# Crystals of space group R3m compared by band gaps

We calculated the band gaps of 9 crystals of space group R3m with B3LYP. The calculations used VASP 6.6.1. The table gives the results. Before these calculations, all structures had been relaxed with PBE+D3(BJ). The column for mean atomic mass is derived from the formula rather than calculated.

```
crystal      mean atomic mass (u)  band gap (eV)
CuHClF                      29.75          3.172
NiICl                       73.68          2.082
ScBiTeSe2                  107.90          1.448
InSe                        96.90          1.255
ScInTeSe2                   89.06          1.196
ScSbTeSe2                   90.45          1.149
ScAsTeSe2                   81.08          0.996
BiSb3Te3Se3                119.40          0.945
In2TeSe                    109.05          0.920
```

- The band gap is largest for CuHClF, at 3.172 eV, and smallest for In2TeSe, at 0.920 eV.
- Crystals with a higher mean atomic mass tend to have a smaller band gap.
- An exception is ScBiTeSe2. Its mean atomic mass of 107.90 u is higher than the 81.08 u of ScAsTeSe2. Its band gap of 1.448 eV is larger than the 0.996 eV of ScAsTeSe2.
- In the series ScAsTeSe2 0.996 eV, ScSbTeSe2 1.149 eV, ScBiTeSe2 1.448 eV, one element moves down its group. The band gap rises at each step.
- The 6 crystals that contain tellurium have a mean band gap of 1.109 eV. The others have a mean of 2.170 eV.